Calculated maximum atomic spin moments of crystals that contain oxygen

For this exercise I calculated the maximum atomic spin moments of 9 crystals that contain oxygen with LDA, running Quantum ESPRESSO, and collected the results in the table below. Before these calculations, I relaxed the crystal structures with a different method, PBEsol. The mean atomic mass column is taken from the formula, not from the calculations.

\begin{tabular}{lrrr}
\hline
crystal & structure & max. spin moment of an atom (μB) & mean atomic mass (u) \\
\hline
Sr2CoWO6 & Fm-3m & 2.522 & 51.40 \\
Sr2LaRuO6 & R-3 & 1.477 & 51.12 \\
Li2TaOsO6 & R3 & 0.587 & 48.11 \\
CrSbO3 & R3c & 2.193 & 44.35 \\
MoO2 & P4\_2/mnm & 0.002 & 42.65 \\
Sr2VFeO6 & P4/mmm & 2.434 & 37.80 \\
Cr2CoO4 & spinel & 2.267 & 32.42 \\
MgCoO2 & P3m1 & 2.344 & 28.81 \\
NiCO3 & R-3c & 1.457 & 23.74 \\
\hline
\end{tabular}

I find no clear connection between mean atomic mass and maximum atomic spin moment among these crystals. I find Sr2CoWO6 and Sr2LaRuO6 nearly matched in mean atomic mass (51.40 u, 51.12 u), while their maximum atomic spin moment values (2.522 μB, 1.477 μB) are clearly different. I split the table into the 3 crystals that contain cobalt and the remaining ones. Their mean maximum atomic spin moments are 2.378 μB and 1.358 μB. No crystal in the table has a maximum atomic spin moment above that of Sr2CoWO6 (2.522 μB) or below that of MoO2 (0.002 μB).